Results for the density of states near the Fermi level and maximum shift of a host atom of hydrogen interstitials

Using the unnamed code and PBEsol, we determined the density of states near the Fermi level and maximum shift of a host atom of 13 hydrogen interstitials. The table summarizes these results.

| crystal | crystal structure | defect | DOS within 0.4 eV of the Fermi level (states/eV per atom) | max. shift of a host atom (Å) |
|---|---|---|---|---|
| Ti2CN | R-3m | H interstitial, cell of 29 atoms | 0.309 | 0.103 |
| WN | wurtzite | H interstitial, cell of 37 atoms | 0.601 | 0.055 |
| HfTi5N6 | C2/m | H interstitial, cell of 25 atoms | 0.381 | 0.115 |
| NiTe | NiAs type | H interstitial, cell of 33 atoms | 0.588 | 0.352 |
| CrAl | P4/nmm | H interstitial, cell of 33 atoms | 0.538 | 0.083 |
| WMo | Cmme | H interstitial, cell of 37 atoms | 0.547 | 0.072 |
| LaPb3 | P4/mmm | H interstitial, +1% biaxial strain in the (001) plane, cell of 33 atoms | 0.614 | 0.135 |
| Ta8Pt | I4/mmm | H interstitial, cell of 28 atoms | 0.747 | 0.054 |
| TlPd3 | I4/mmm | H interstitial, cell of 33 atoms | 0.383 | 0.017 |
| TiCo6Mo | P-6m2 | H interstitial, cell of 25 atoms | 1.014 | 0.117 |
| TaV2 | cubic Laves | H interstitial, cell of 25 atoms | 1.196 | 0.066 |
| CoTe2 | Pnnm | H interstitial, cell of 25 atoms | 0.720 | 0.186 |
| NbMoN2 | P-6m2 | H interstitial, cell of 37 atoms | 0.425 | 0.062 |

We found no systematic connection between the density of states near the Fermi level and the maximum shift of a host atom here. The extremes of the density of states near the Fermi level were 1.196 states/eV per atom for the H interstitial in TaV2 and 0.309 states/eV per atom for the H interstitial in Ti2CN.